Crystals of three elements compared by minimum direct gap and formation energy

The minimum direct gap and formation energy of 13 crystals of three elements were calculated with PBE, using Quantum ESPRESSO, and are collected in the table. The mean atomic mass is not a calculated result. It follows from the formula.

```
crystal,structure,minimum direct gap (eV),mean atomic mass (u),formation energy (eV/atom)
Li3VO4,Pmn2_1,4.03,17,-2.3988
TiSi2C3,P6_3mc,1.14,23,-0.1586
CaTi2O5,Pmmn,3.05,27,-3.1212
Li2AgF3,P-3m1,2.31,30,-2.2947
Sc2GaN3,P3m1,2.06,34,-1.2322
HfTiO4,P4/mmm,1.43,48,-3.0387
BaCdF4,P4/mmm,3.92,54,-2.9556
VAg3O4,C2/c,1.29,55,-1.1152
ZrHfO4,P-42_1m,3.77,56,-3.4565
Zr4SeS7,R3m,0.37,56,-1.5261
Zn3Cd2S5,R3m,1.28,58,-0.7167
Al5Sb4As,Imm2,0.91,70,-0.2235
In2PCl,Pmn2_1,0.46,74,-0.4122
```

On the whole, the formation energy is lower where the minimum direct gap is larger. Li3VO4 and CaTi2O5 go against this: Li3VO4 has the larger minimum direct gap (4.03 eV against 3.05 eV), yet its formation energy is higher (-2.3988 eV/atom against -3.1212 eV/atom). TiSi2C3 and Zr4SeS7 are a further exception. TiSi2C3 has the larger minimum direct gap (1.14 eV against 0.37 eV), yet its formation energy of -0.1586 eV/atom is higher than that of Zr4SeS7, which is -1.5261 eV/atom. For the 5 crystals that contain oxygen, the mean minimum direct gap is 2.71 eV. The remaining crystals give 1.56 eV. The minimum direct gap ranges from 0.37 eV for Zr4SeS7 to 4.03 eV for Li3VO4.